## Computed work function and mean nearest-neighbour distance of films with (111) faces that contain silicon

We report the work function and mean nearest-neighbour distance of 8 films with (111) faces that contain silicon. Each value was calculated with PBEsol, as implemented in GPAW.

```
crystal                            film  work function (eV)  mean nearest-neighbour distance (Å)
In4Au3Si2(111)  11 Å, Si at the surface                 4.8                               2.7879
Mg3Si2Pb(111)   15 Å, Pb at the surface                 3.4                               2.7578
IrSi2(111)      10 Å, Si at the surface                 5.1                               2.4318
Ni3Mo2Si4(111)   9 Å, Mo at the surface                 4.1                               2.3145
NiSi2(111)       9 Å, Si at the surface                 4.5                               2.3096
Ni3W2Si4(111)     9 Å, W at the surface                 4.7                               2.3085
Fe2Co3Si4(111)   9 Å, Fe at the surface                 4.1                               2.2766
Ni3Cu2Si4(111)   9 Å, Cu at the surface                 4.3                               2.2458
```

Values of the work function lie between 3.4 eV, for Mg3Si2Pb(111), and 5.1 eV, for IrSi2(111). Ordering the crystals by work function does not produce a recognizable trend in the mean nearest-neighbour distance.